**Calculated defect formation energy and maximum shift of a host atom of point defects in crystals that contain platinum**

This table lists the defect formation energy and maximum shift of a host atom of 9 point defects in crystals that contain platinum. All values were calculated with PET-OMat-S in UPET.

| crystal | crystal structure | defect | defect formation energy (eV) | max. shift of a host atom (Å) |
|---|---|---|---|---|
| FeNi6Pt | P4/mmm | Fe-on-Ni antisite (next to 8 Ni and 4 Pt), cell of 32 atoms | -0.250 | 0.01 |
| Cu2Pt | I4/mmm | Pt-on-Cu antisite, cell of 27 atoms | -0.130 | 0.26 |
| Al3Pt2 | P-3m1 | Al-on-Pt antisite, cell of 30 atoms | 0.282 | 0.21 |
| PtTe | R-3m | Te-on-Pt antisite, cell of 28 atoms | 0.379 | 0.36 |
| Co2NiPt | Pmmm | H interstitial, cell of 33 atoms | 0.420 | 0.05 |
| PdPtSi | half-Heusler | Si interstitial, cell of 25 atoms | 1.538 | 0.07 |
| Pt4Si3Ge3 | P-6m2 | Pt interstitial, cell of 31 atoms | 1.554 | 0.23 |
| Zr2NiPtSn2 | R3m | Ni-on-Sn antisite (10-fold site), cell of 24 atoms | 2.796 | 0.15 |
| AlPt5P | P4/mmm | Pt-on-Al antisite, cell of 28 atoms | 3.037 | 0.06 |

The Pt-on-Al antisite in AlPt5P has the highest defect formation energy in the table, at 3.037 eV. The lowest defect formation energy belongs to the Fe-on-Ni antisite in FeNi6Pt, at -0.250 eV. Knowing the defect formation energy of a crystal in this table tells you little about its maximum shift of a host atom. A nearly equal defect formation energy does not mean a similar maximum shift of a host atom. The Si interstitial in PdPtSi has 1.538 eV and 0.07 Å, the Pt interstitial in Pt4Si3Ge3 has 1.554 eV and 0.23 Å.

Keep in mind that the defects are neutral and that their energies refer to exchange of atoms with the pure elements.